What follows is a table of bulk modulus, elastic constant C33 and mean nearest-neighbour distance for 21 crystals of three elements, computed with PET-OMAD-S in UPET 0.3.1.

```
crystal   structure  bulk modulus (GPa)  C33 (GPa)  mean nearest-neighbour distance (Å)
Ta2VN3        P-6m2              315.01      743.1                                 2.15
TaNb2C3      I4/mmm              287.06      571.3                                 2.21
LiZnPt6      P4/mmm              201.93      281.2                                 2.71
Hf3WO8        P-4m2              196.01      293.1                                 2.07
Pt6GeSb        I4mm              193.55      216.5                                 2.72
Hf2SN        P4/mmm              188.27      450.6                                 2.41
LiNbO3          R3c              110.66      226.4                                 1.92
Al2BP3         P3m1               97.00      223.5                                 2.17
ZnGeP2        I-42d               80.23      122.6                                 2.34
Mg2CdPt    P6_3/mmc               80.11      130.4                                 2.69
Hf3Bi2S3      P-62m               79.32       93.1                                 2.62
Al5As2P3        R3m               76.97      146.1                                 2.39
Cd4HgS5       I-4m2               59.92       71.1                                 2.53
Li2NbF6       P-31m               59.29       98.5                                 1.99
Ca4As2O      I4/mmm               58.96      111.0                                 2.55
Zn2CdSe3       P3m1               57.09      105.5                                 2.47
MgCd2Se3       P3m1               49.28       74.4                                 2.60
AgHF2          R-3m               48.97       74.5                                 1.47
Zn5CdTe6       P3m1               45.52       92.3                                 2.65
NaSnAs       P6_3mc               27.83       40.3                                 2.81
LiPF6           R-3               17.85       54.4                                 1.68
```

Ta2VN3 has the highest bulk modulus in the table, at 315.01 GPa. The lowest bulk modulus belongs to LiPF6, at 17.85 GPa. On the whole, the bulk modulus goes up with the elastic constant C33: where the elastic constant C33 is higher, the bulk modulus is mostly higher too. The tendency does not hold for Ca4As2O and Hf3Bi2S3. Although Ca4As2O has a higher elastic constant C33 (111.0 GPa against 93.1 GPa), its bulk modulus (58.96 GPa) is lower than that of Hf3Bi2S3 (79.32 GPa). Zn2CdSe3 and Cd4HgS5 go against the trend as well. The elastic constant C33 of Zn2CdSe3 is higher (105.5 GPa compared with 71.1 GPa), but its bulk modulus (57.09 GPa) is lower than that of Cd4HgS5 (59.92 GPa). Among the 3 crystals that contain fluorine, the bulk modulus averages 42.04 GPa, while the other crystals average 122.48 GPa.